GPAW 26.7.0 calculations at the HSE06@PBE level supplied the band gaps of the 18 crystals of four elements collected here. The atomic positions and cell shapes were taken from r2SCAN relaxations done beforehand. Unlike the other columns, the mean atomic mass comes straight from the formula rather than from the calculations.

```json
[
  {"crystal": "Sr3Si6N2O12", "structure": "P-3", "band gap (eV)": 6.3, "mean atomic mass (u)": 28.32},
  {"crystal": "LaLu2AlO6", "structure": "R3", "band gap (eV)": 5.9, "mean atomic mass (u)": 61.18},
  {"crystal": "LaYH6O6", "structure": "P-6", "band gap (eV)": 5.5, "mean atomic mass (u)": 23.56},
  {"crystal": "BaSrZr2O6", "structure": "Amm2", "band gap (eV)": 5.1, "mean atomic mass (u)": 50.34},
  {"crystal": "AlInPO5", "structure": "P1", "band gap (eV)": 4.1, "mean atomic mass (u)": 31.60},
  {"crystal": "CsLiSn4Cl10", "structure": "I422", "band gap (eV)": 3.8, "mean atomic mass (u)": 60.57},
  {"crystal": "Li2ZnSnS4", "structure": "Pc", "band gap (eV)": 3.3, "mean atomic mass (u)": 40.78},
  {"crystal": "Si3Ge2CN8", "structure": "Pm", "band gap (eV)": 3.1, "mean atomic mass (u)": 25.26},
  {"crystal": "Sr2TaAlO6", "structure": "P4/mmm", "band gap (eV)": 3.0, "mean atomic mass (u)": 47.92},
  {"crystal": "KTlPb2I6", "structure": "Amm2", "band gap (eV)": 2.9, "mean atomic mass (u)": 141.93},
  {"crystal": "CsPbBrCl2", "structure": "P4/mmm", "band gap (eV)": 2.3, "mean atomic mass (u)": 98.18},
  {"crystal": "Zn4TeSe2S", "structure": "I-42m", "band gap (eV)": 2.3, "mean atomic mass (u)": 72.39},
  {"crystal": "CaY4CdSe8", "structure": "F-43m", "band gap (eV)": 2.2, "mean atomic mass (u)": 81.42},
  {"crystal": "Zn4TeSe2S", "structure": "Cm", "band gap (eV)": 1.8, "mean atomic mass (u)": 72.39},
  {"crystal": "K4BeAsP", "structure": "R3m", "band gap (eV)": 1.7, "mean atomic mass (u)": 38.76},
  {"crystal": "ZnCdHgS3", "structure": "Cm", "band gap (eV)": 1.6, "mean atomic mass (u)": 79.09},
  {"crystal": "CdPb3Te2Se2", "structure": "R-3m", "band gap (eV)": 0.9, "mean atomic mass (u)": 143.39},
  {"crystal": "SnPbTeSe", "structure": "R3m", "band gap (eV)": 0.4, "mean atomic mass (u)": 133.12}
]
```

The largest band gap in the table belongs to Sr3Si6N2O12, at 6.3 eV, and the smallest band gap to SnPbTeSe, at 0.4 eV. In most rows, band gap and mean atomic mass pull in opposite directions: a larger band gap usually comes with a lower mean atomic mass. LaLu2AlO6 and Si3Ge2CN8 do not fit the pattern. The band gap of LaLu2AlO6, 5.9 eV, is larger than that of Si3Ge2CN8, 3.1 eV, but its mean atomic mass is higher: 61.18 u versus 25.26 u. The same holds for KTlPb2I6 compared with K4BeAsP. Although KTlPb2I6 has a larger band gap (2.9 eV versus 1.7 eV), its mean atomic mass of 141.93 u is higher than the value of 38.76 u for K4BeAsP.